## Calculated minimum direct gap and effective electron mass for crystals that contain potassium

Calculations with r2SCAN in the unnamed code were carried out for 10 crystals that contain potassium, and the resulting minimum direct gap and effective electron mass are collected in the table. Structural relaxation was done separately with PBE, and the relaxed structures were used as input. The mean atomic mass in the table is not a result of the calculations but follows directly from the formula.

```
crystal   structure  mean atomic mass (u)  minimum direct gap (eV)  electron mass (mₑ)
K6BiSb        P-6m2                 70.67                      0.5                 0.1
KSbSe2         P2/c                 79.70                      1.5                 0.4
RbK5S6         Amm2                 39.44                      2.0                 0.5
CsK5S6         Amm2                 43.40                      2.0                 0.5
K5LiS6         Amm2                 32.90                      2.0                 0.6
KAlF4         I-4m2                 23.68                      7.2                 0.6
KGaF4         I-4m2                 30.80                      6.0                 0.7
KInF4         I-4m2                 38.32                      4.7                 0.8
KHf2BiO6       C2/m                 70.11                      3.6                 1.4
KScF4         I-4m2                 26.67                      6.8                 2.6
```

Of all entries, KScF4 has the largest effective electron mass, at 2.6 mₑ, while K6BiSb has the smallest effective electron mass, at 0.1 mₑ. A larger minimum direct gap mostly goes together with a larger effective electron mass in this table.

An exception is found for KAlF4 and KHf2BiO6: KAlF4 has the larger minimum direct gap of the two (7.2 eV against 3.6 eV), yet its effective electron mass is smaller (0.6 mₑ against 1.4 mₑ). A steady increase in effective electron mass is seen when one element is replaced by the next one down its group: KAlF4 0.6 mₑ, KGaF4 0.7 mₑ, KInF4 0.8 mₑ.